This table covers 14 crystals of space group Pm that contain nitrogen. For each it gives mean nearest-neighbour distance and band gap, as calculated with PBE using VASP 6.6.1.

| crystal | mean nearest-neighbour distance (Å) | band gap (eV) |
|---|---|---|
| Ta3B3N8 | 1.700 | 0.867 |
| Al2Ga3InN6 | 1.941 | 1.489 |
| Ta4W2CN5 | 2.073 | 0.000 |
| Zr2Hf4C3N3 | 2.278 | 0.000 |
| Al3GaIn4N8 | 1.987 | 0.734 |
| Y2AlGaN4 | 2.016 | 1.183 |
| ZrSi2N4 | 1.801 | 2.133 |
| GaIn3As2N2 | 2.252 | 0.000 |
| AlGaAsN | 2.107 | 0.000 |
| Al3InAs2N2 | 2.070 | 0.000 |
| AlIn7N8 | 2.107 | 0.000 |
| Nb3Ga3N8 | 1.936 | 1.597 |
| SiGe2Sn3N8 | 1.896 | 0.828 |
| YSc4AlN6 | 2.193 | 0.232 |

In general, the larger the mean nearest-neighbour distance, the smaller the band gap. An exception is YSc4AlN6. It has a larger mean nearest-neighbour distance than Al3InAs2N2 (2.193 Å and 2.070 Å), yet a larger band gap (0.232 eV and 0.000 eV).